Refractive index, minimum direct gap and lattice thermal conductivity at 300 K for a set of crystals of space group Pmc2_1

Using PBEsol as implemented in VASP, the refractive index, minimum direct gap and lattice thermal conductivity at 300 K of 8 crystals of space group Pmc2_1 were calculated. The results are shown below.

```
crystal  long-wavelength refractive index  minimum direct gap (eV)  lattice thermal conductivity at 300 K (W/(m K))
MgCdTe2                               2.6                     1.48                                                4
MgZnSe2                               2.4                     1.81                                               10
ZnBeTe2                               2.9                     1.85                                               18
MgZnO2                                1.9                     2.02                                               30
ZnAlNO                                2.1                     2.32                                               25
GaAlN2                                2.3                     2.98                                              121
ZnBeS2                                2.4                     3.24                                               24
AlBN2                                 2.2                     4.54                                               72
```

In general, the refractive index tends to be lower where the lattice thermal conductivity at 300 K is higher, though not in every case. For GaAlN2 (lattice thermal conductivity at 300 K 121 W/(m K), refractive index 2.3) and MgZnO2 (lattice thermal conductivity at 300 K 30 W/(m K), refractive index 1.9), the tendency fails: the higher lattice thermal conductivity at 300 K belongs to GaAlN2, yet its refractive index is higher. Among these crystals, ZnBeTe2 has the highest refractive index, at 2.9, and MgZnO2 the lowest, at 1.9.